## Calculated defect formation energy and outward shift of the neighbours for point defects in crystals that contain aluminium

Below you find the defect formation energy and outward shift of the neighbours of 12 point defects in crystals that contain aluminium. None of these values were measured. They were calculated with MACE-MPA-0 in MACE 0.3.16.

| crystal | crystal structure | defect | defect formation energy (eV) | mean outward shift of neighbours (Å) |
|---|---|---|---|---|
| GaAlN2 | Cm | Al-on-Ga antisite (site 1 of 3), cell of 48 atoms | -1.863 | -0.05 |
| AlInAs2 | P-4m2 | Al-on-In antisite, cell of 32 atoms | -0.432 | -0.15 |
| Al2InSb3 | P3m1 | In-on-Al antisite (site 2 of 2), cell of 24 atoms | 0.105 | 0.11 |
| Al6Ga | C2/m | Ga vacancy, cell of 34 atoms | 0.515 | -0.06 |
| AlGa2InP4 | Amm2 | In-on-Al antisite, cell of 32 atoms | 0.725 | 0.14 |
| MgAl2 | P-3m1 | Al vacancy, cell of 26 atoms | 0.730 | -0.01 |
| AlIn5Sb6 | Pmm2 | In vacancy (site 2 of 3), cell of 23 atoms | 1.399 | -0.37 |
| Ga3AlN4 | Cmm2 | Ga-on-Al antisite, +1% biaxial strain in the (110) plane, cell of 32 atoms | 1.879 | 0.05 |
| Al7GaN8 | Cm | N vacancy (site 2 of 8), cell of 31 atoms | 3.970 | -0.08 |
| AlGa2InO6 | Cm | O vacancy (next to 2 Ga), cell of 29 atoms | 4.360 | -0.26 |
| Al2SiO5 | P-1 | O vacancy (site 3 of 10), cell of 31 atoms | 6.286 | -0.17 |
| Mg2Al3InO8 | R-3m | Al vacancy, cell of 27 atoms | 11.264 | 0.22 |

Let us start with the outward shift of the neighbours. The Al vacancy in Mg2Al3InO8 has the largest outward shift of the neighbours in the table, at 0.22 Å. The In vacancy in AlIn5Sb6 has the smallest, at -0.37 Å. We looked for a connection between the defect formation energy and the outward shift of the neighbours. In this table, none is clearly visible.

All defects here are neutral. Their energies assume that atoms are exchanged with the pure elements.